## Overview of longitudinal speed of sound, elastic constant C13 and elastic constant C44 in crystals that contain tungsten

For 10 crystals that contain tungsten, the longitudinal speed of sound, elastic constant C13 and elastic constant C44 were calculated with PET-OMat-S using UPET 0.3.1, and the results are given below.

```
crystal,structure,longitudinal speed of sound (km/s),C13 (GPa),C44 (GPa)
TaNbWC3,P3m1,6.634,245.89,209
Hf3WO8,P-4m2,5.443,58.84,54
TaW2C3,P-6m2,6.545,181.60,205
Hf2TaWN2,P4mm,4.559,139.09,65
WMoO6,P6/mmm,7.732,26.52,57
TiAl10W,P312,6.874,63.30,92
WMo8,I4/mmm,6.045,156.38,99
WB2,P6/mmm,5.716,226.61,108
WP,WC type,5.896,155.14,171
TaW7,P-4m2,4.847,150.59,87
```

The highest elastic constant C44 in the table belongs to TaNbWC3 (209 GPa), the lowest to Hf3WO8 (54 GPa). In this table, elastic constant C44 and elastic constant C13 tend to rise together. The tendency does not hold for TaW2C3 and WB2. With 205 GPa against 108 GPa, TaW2C3 leads in elastic constant C44, while its elastic constant C13 of 181.60 GPa is lower than the 226.61 GPa of WB2.